We report the minimum direct gap and ionisation energy of 15 films with (110) faces that contain germanium, calculated at the HSE06@PBE level with GPAW. Before the present calculations, each structure was relaxed with PBEsol.

```
crystal         crystal structure              film  minimum direct gap (eV)  ionisation energy (eV)
Si3GeC2(110)               C222_1             9.1 Å                      1.3                     4.9
Si3Ge(110)                 Pmn2_1  10.4 Å, H-capped                      2.2                     5.3
Li2GeO3(110)               Cmc2_1             9.5 Å                      5.3                     7.3
SiGe2Sn(110)                I-42d   6.2 Å, H-capped                      2.0                     5.0
GeSe2(110)                  I-42d            10.2 Å                      2.3                     6.7
GePbSeS(110)               Pmn2_1             7.6 Å                      1.4                     4.4
Si3Ge2C3(110)                Fmm2             9.5 Å                      0.7                     5.0
ZrGeTe4(110)               Cmc2_1             7.7 Å                      1.2                     5.1
SiGeO4(110)                I4_1md             8.6 Å                      4.9                     9.8
SiGe7(110)                   C2/m  13.0 Å, H-capped                      1.1                     4.7
CdGeP2(110)                 I-42d             6.1 Å                      1.2                     5.9
ZrPtGe(110)          half-Heusler            10.8 Å                      0.6                     4.1
Na2ZnGeO4(110)             C222_1            10.9 Å                      4.4                     6.8
GeO2(110)                  C222_1            13.2 Å                      2.4                     8.3
SiGe(110)             zinc blende  21.5 Å, H-capped                      1.4                     4.8
```

In general, minimum direct gap and ionisation energy rise together in this set. This does not hold for GePbSeS(110) and Si3Ge2C3(110): GePbSeS(110) has the larger minimum direct gap (1.4 eV against 0.7 eV), but its ionisation energy is lower (4.4 eV against 5.0 eV). With 9.8 eV, the ionisation energy of SiGeO4(110) is the highest in the set. At the other end, ZrPtGe(110) has 4.1 eV. The 4 crystals that contain oxygen have a mean ionisation energy of 8.1 eV, the others 5.1 eV.